Calculated with mBJ in VASP, the band gaps of 17 crystals of space group R-3m are set out below. Each structure had first been relaxed with PBEsol. Mean atomic masses are taken from the formulae and do not come from the calculations.

\begin{tabular}{lrr}
\hline
crystal & band gap (eV) & mean atomic mass (u) \\
\hline
Li2Cr3TeO8 & 0.616 & 30.4 \\
ZnPb3Se4 & 0.622 & 125.4 \\
Cu2O & 1.342 & 47.7 \\
B & 1.623 & 10.8 \\
ScAlN2 & 1.766 & 25.0 \\
Al4C3 & 2.007 & 20.6 \\
MgZn4Cd3O8 & 2.102 & 46.9 \\
Hf5SiN8 & 2.192 & 73.8 \\
RbInSe2 & 2.393 & 89.6 \\
Ge5SnN8 & 2.491 & 42.4 \\
RbScS2 & 2.709 & 48.6 \\
Si5GeN8 & 3.783 & 23.2 \\
Al4InN5 & 4.083 & 29.3 \\
Zr3HfO8 & 4.625 & 48.3 \\
CsNaI2O8 & 4.970 & 44.8 \\
MgCN2 & 4.992 & 16.1 \\
Mg2AlGa3O8 & 5.663 & 29.5 \\
\hline
\end{tabular}

Of the crystals listed, Mg2AlGa3O8 has the largest band gap (5.663 eV) and Li2Cr3TeO8 the smallest band gap (0.616 eV). Within this set of crystals, the mean atomic mass cannot be read off from the band gap.

Averaged over the 3 crystals that contain magnesium, the band gap is 4.252 eV. For the others the mean is 2.516 eV. Compare Li2Cr3TeO8 and ZnPb3Se4: the band gap differs little (0.616 eV against 0.622 eV), while the mean atomic mass differs markedly (30.4 u against 125.4 u).